Elk 10.4.9 calculations at the PBEsol level supplied the density of states near the Fermi level and Fermi velocity of the 12 crystals that contain vanadium collected here. All geometries had first been relaxed with r2SCAN, a different method from the one used here. Mean atomic masses are fixed by the formula alone and are not outputs of the calculations.

```
crystal   structure  DOS within 0.2 eV of the Fermi level (states/eV per atom)  mean Fermi velocity (×10⁵ m/s)  mean atomic mass (u)
TiVGe2         R-3m                                                       0.78                           2.488                    61
TiVSi2         R-3m                                                       0.70                           2.729                    39
VAu3     Cu3Au type                                                       0.92                           2.879                   160
VPt       CsCl type                                                       1.82                           2.958                   123
VPt            Pmma                                                       0.99                           3.123                   123
V2H            C222                                                       0.67                           3.390                    34
VS        NiAs type                                                       0.77                           3.528                    42
VRu            Imma                                                       0.92                           3.534                    76
TiVC2          R-3m                                                       0.41                           4.122                    31
VRu3     Cu3Au type                                                       1.18                           4.388                    89
VC        rock salt                                                       0.56                           4.709                    31
NbVC2          R-3m                                                       0.44                           4.756                    42
```

Sorting the table by mean atomic mass reveals a broad trend: crystals with a higher mean atomic mass mostly have a higher density of states near the Fermi level too. The rule does not hold for every pair. VAu3 has a higher mean atomic mass than VRu3 (160 u against 89 u), yet a lower density of states near the Fermi level (0.92 states/eV per atom against 1.18 states/eV per atom). Those that contain carbon, 3 in all, reach a mean density of states near the Fermi level of 0.47 states/eV per atom, while the remaining crystals average 0.97 states/eV per atom. Replacing one element, step by step, by the one below it in the same group raises the density of states near the Fermi level throughout: TiVC2 0.41 states/eV per atom, TiVSi2 0.70 states/eV per atom, TiVGe2 0.78 states/eV per atom.